For a first look at crystals that contain tin, the table shows the volume per atom and formation energy of 13 of them, as calculated with MACE-MPA-0 in MACE 0.3.16. One column is different from the rest: the mean atomic mass follows from the formula and is not a calculated result.

| crystal | mean atomic mass (u) | volume per atom (Å³) | formation energy (eV/atom) |
|---|---|---|---|
| SrSnPb (P6_3/mmc) | 137.8 | 34.57 | -0.41 |
| CrSn2 (Fddd) | 96.5 | 20.08 | 0.14 |
| Zr3Mn3Sn2 (P-6m2) | 84.5 | 19.53 | -0.05 |
| Ge3Sn (R3m) | 84.1 | 26.18 | 0.04 |
| BeAg2SnSe4 (I-4) | 82.4 | 25.04 | -0.39 |
| NaSn2As2 (R-3m) | 82.1 | 26.31 | -0.26 |
| HfNbSnPbO6 (F-43m) | 69.3 | 14.05 | -2.32 |
| Hf2Cd3SnO9 (P3m1) | 63.8 | 13.83 | -2.09 |
| BaHfTiSnO6 (F-43m) | 57.8 | 13.62 | -2.92 |
| GeSnS4 (P222_1) | 53.3 | 27.30 | -0.32 |
| CaLa2SnO6 (R-3) | 53.3 | 14.93 | -2.99 |
| TiSnO3 (R-3) | 42.9 | 16.14 | -2.51 |
| SnSiO4 (Pmn2_1) | 35.1 | 10.22 | -2.16 |

Of all the crystals in the table, CrSn2 has the highest formation energy, 0.14 eV/atom, and CaLa2SnO6 has the lowest, -2.99 eV/atom. There is a tendency here: a higher mean atomic mass usually goes along with a higher formation energy. Here is one case that does not fit: the mean atomic mass is 69.3 u for HfNbSnPbO6 and 53.3 u for GeSnS4, while the formation energy is -2.32 eV/atom for HfNbSnPbO6 and -0.32 eV/atom for GeSnS4, so HfNbSnPbO6 has the lower formation energy of the two. Likewise, SrSnPb has a higher mean atomic mass than Ge3Sn (137.8 u and 84.1 u), and still its formation energy (-0.41 eV/atom) is lower than that of Ge3Sn (0.04 eV/atom). The 6 crystals that contain oxygen have a mean formation energy of -2.50 eV/atom. For the others, the mean is -0.18 eV/atom.